For 11 crystals of space group Imm2 that contain nitrogen I computed the density of states near the Fermi level, density and volume per atom with r2SCAN in VASP, and the results are collected in the table below. The mean atomic mass does not depend on the calculations at all, as it is fixed by the formula.

| crystal | mean atomic mass (u) | DOS within 0.2 eV of the Fermi level (states/eV per atom) | density (g/cm³) | volume per atom (Å³) |
|---|---|---|---|---|
| Ti2NbCN2 | 38.1 | 0.348 | 6.226 | 10.164 |
| Ti3Nb2C2N3 | 39.5 | 0.396 | 6.389 | 10.278 |
| Hf2Ti2WN5 | 70.7 | 0.443 | 11.194 | 10.481 |
| TaWN2 | 98.2 | 0.337 | 15.501 | 10.520 |
| ZrTiNbN3 | 45.7 | 0.377 | 7.012 | 10.816 |
| TaNbN2 | 75.5 | 0.041 | 11.560 | 10.840 |
| ZrTaNbN3 | 67.9 | 0.327 | 10.066 | 11.193 |
| Zr2TaNb2N5 | 61.9 | 0.378 | 9.145 | 11.245 |
| ZrHf2CN2 | 81.4 | 0.249 | 11.248 | 12.013 |
| Ga3As2N | 62.2 | 0.013 | 5.627 | 18.348 |
| AlIn2SbN2 | 67.7 | 0.171 | 5.931 | 18.965 |

Of all the entries, AlIn2SbN2 shows the largest volume per atom (18.965 Å³) and Ti2NbCN2 the smallest (10.164 Å³). As a rough rule in this table, the volume per atom is smaller for crystals whose density of states near the Fermi level is higher, although not every pair follows it.

One pair that goes against the trend is Zr2TaNb2N5 and TaWN2. The density of states near the Fermi level is 0.378 states/eV per atom for Zr2TaNb2N5 and 0.337 states/eV per atom for TaWN2, while the volume per atom is 11.245 Å³ and 10.520 Å³, so the volume per atom of Zr2TaNb2N5 is larger despite its higher density of states near the Fermi level. For the 6 crystals that contain niobium, the mean volume per atom is 10.756 Å³. The rest of the table averages 14.065 Å³.